# Longitudinal speed of sound and minimum optical phonon frequency across crystals that contain carbon

Computed with MACE-MPA-0 (MACE): longitudinal speed of sound and minimum optical phonon frequency for 7 crystals that contain carbon.

```
crystal          longitudinal speed of sound (km/s)  min. optical phonon at Γ (cm⁻¹)
GePb3C2 (Cm)                                   2.97                            29.86
TaSnC2 (P-4m2)                                 4.34                            88.28
Y2CO (R-3m)                                    6.40                           121.61
ZrTaCN (P3m1)                                  6.78                           146.12
HfNbCN (P4/mmm)                                7.03                           134.45
CaAl2C2 (P2/m)                                 8.11                           149.70
NbVC2 (P4/mmm)                                 8.93                           178.18
```

Where the minimum optical phonon frequency is higher, the longitudinal speed of sound is mostly higher as well. ZrTaCN breaks the pattern relative to HfNbCN, with a higher minimum optical phonon frequency (146.12 cm⁻¹ vs 134.45 cm⁻¹) but a lower longitudinal speed of sound (6.78 km/s vs 7.03 km/s). At 8.93 km/s, the longitudinal speed of sound of NbVC2 is the highest here. The longitudinal speed of sound of GePb3C2, 2.97 km/s, is the lowest.